### Distance to the site's neighbours and density of states near the Fermi level in a set of point defects in crystals that contain tin

This entry holds the distance to the site's neighbours and density of states near the Fermi level of 9 point defects in crystals that contain tin, as calculated with r2SCAN in VASP.

```json
[
  {"crystal": "Si2Sn", "crystal structure": "Cm", "defect": "4.17% P", "mean distance to neighbours (Å)": 2.462, "DOS within 0.4 eV of the Fermi level (states/eV per atom)": 0.12},
  {"crystal": "Sn", "crystal structure": "I4_1/amd", "defect": "12.5% Al", "mean distance to neighbours (Å)": 2.946, "DOS within 0.4 eV of the Fermi level (states/eV per atom)": 0.44},
  {"crystal": "Si7Sn5", "crystal structure": "Cm", "defect": "14.3% As", "mean distance to neighbours (Å)": 2.694, "DOS within 0.4 eV of the Fermi level (states/eV per atom)": 0.24},
  {"crystal": "GeSn3C2", "crystal structure": "P6_3mc", "defect": "16.7% Ga", "mean distance to neighbours (Å)": 2.161, "DOS within 0.4 eV of the Fermi level (states/eV per atom)": 0.12},
  {"crystal": "SiGe5Sn2", "crystal structure": "R3m", "defect": "25% Bi", "mean distance to neighbours (Å)": 2.808, "DOS within 0.4 eV of the Fermi level (states/eV per atom)": 0.20},
  {"crystal": "Si3Sn", "crystal structure": "C2/m", "defect": "25% Ga", "mean distance to neighbours (Å)": 2.480, "DOS within 0.4 eV of the Fermi level (states/eV per atom)": 0.09},
  {"crystal": "ZrHfSn", "crystal structure": "P-62m", "defect": "Nb-doped, cell of 27 atoms", "mean distance to neighbours (Å)": 2.818, "DOS within 0.4 eV of the Fermi level (states/eV per atom)": 0.50},
  {"crystal": "In2AuSn2", "crystal structure": "C222", "defect": "25% As", "mean distance to neighbours (Å)": 2.803, "DOS within 0.4 eV of the Fermi level (states/eV per atom)": 0.39},
  {"crystal": "Si4GeSn2C5", "crystal structure": "Pm", "defect": "In-doped, cell of 24 atoms", "mean distance to neighbours (Å)": 2.355, "DOS within 0.4 eV of the Fermi level (states/eV per atom)": 0.09}
]
```

Crystals with a larger distance to the site's neighbours tend to have a higher density of states near the Fermi level as well, though not in every case. The tendency does not hold for Si3Sn with 25% Ga and GeSn3C2 with 16.7% Ga. Although Si3Sn with 25% Ga has the larger distance to the site's neighbours, 2.480 Å compared with 2.161 Å, its density of states near the Fermi level of 0.09 states/eV per atom is lower than the 0.12 states/eV per atom of GeSn3C2 with 16.7% Ga. Averaged over the 3 crystals that contain germanium, the distance to the site's neighbours is 2.441 Å. For the rest it is 2.700 Å. SiGe5Sn2 with 25% Bi and In2AuSn2 with 25% As have nearly the same distance to the site's neighbours (2.808 Å and 2.803 Å), but their densities of states near the Fermi level differ clearly, 0.20 states/eV per atom against 0.39 states/eV per atom.